This table holds 9 point defects in crystals that contain nitrogen. The maximum shift of a host atom, outward shift of the neighbours and defect formation energy shown for each were calculated with PBEsol in Quantum ESPRESSO 7.5.

```json
[
  {"crystal": "Y2Sc2InN5", "crystal structure": "R3m", "defect": "Sc-on-Y antisite (site 1 of 2), cell of 30 atoms", "max. shift of a host atom (Å)": 0.082, "mean outward shift of neighbours (Å)": -0.074, "defect formation energy (eV)": -0.4},
  {"crystal": "Zr3HfN4", "crystal structure": "R-3m", "defect": "Zr-on-Hf antisite, cell of 32 atoms", "max. shift of a host atom (Å)": 0.031, "mean outward shift of neighbours (Å)": 0.031, "defect formation energy (eV)": 0.0},
  {"crystal": "ZrTiN2", "crystal structure": "R-3m", "defect": "Zr vacancy, cell of 27 atoms", "max. shift of a host atom (Å)": 0.128, "mean outward shift of neighbours (Å)": 0.037, "defect formation energy (eV)": 2.9},
  {"crystal": "TaNbN2", "crystal structure": "P-6m2", "defect": "Nb vacancy, cell of 35 atoms", "max. shift of a host atom (Å)": 0.157, "mean outward shift of neighbours (Å)": 0.105, "defect formation energy (eV)": 3.8},
  {"crystal": "Y3ScIn2N6", "crystal structure": "Pmmm", "defect": "In vacancy, cell of 23 atoms", "max. shift of a host atom (Å)": 0.280, "mean outward shift of neighbours (Å)": 0.227, "defect formation energy (eV)": 4.0},
  {"crystal": "BN", "crystal structure": "wurtzite", "defect": "B vacancy, +1.5% biaxial strain in the (0001) plane, cell of 35 atoms", "max. shift of a host atom (Å)": 0.173, "mean outward shift of neighbours (Å)": 0.165, "defect formation energy (eV)": 8.0},
  {"crystal": "Si3N4", "crystal structure": "P31c", "defect": "Si vacancy (site 2 of 2), cell of 27 atoms", "max. shift of a host atom (Å)": 0.894, "mean outward shift of neighbours (Å)": 0.363, "defect formation energy (eV)": 8.4},
  {"crystal": "Y2Sc3N5", "crystal structure": "C2/m", "defect": "N-on-Sc antisite (site 2 of 2), cell of 30 atoms", "max. shift of a host atom (Å)": 0.221, "mean outward shift of neighbours (Å)": 0.155, "defect formation energy (eV)": 8.8},
  {"crystal": "YSc2GaN4", "crystal structure": "Pmmm", "defect": "Sc vacancy, cell of 31 atoms", "max. shift of a host atom (Å)": 0.181, "mean outward shift of neighbours (Å)": 0.143, "defect formation energy (eV)": 9.1}
]
```

Of all entries, the Si vacancy in Si3N4 has the largest maximum shift of a host atom, at 0.894 Å, and the Zr-on-Hf antisite in Zr3HfN4 the smallest, at 0.031 Å. I see a tendency for maximum shift of a host atom and outward shift of the neighbours to go up together, with some exceptions. Among the exceptions I count the Sc-on-Y antisite in Y2Sc2InN5 and the Zr-on-Hf antisite in Zr3HfN4. Here the crystal with the larger maximum shift of a host atom, the Sc-on-Y antisite in Y2Sc2InN5 (0.082 Å against 0.031 Å), has the smaller outward shift of the neighbours (-0.074 Å against 0.031 Å).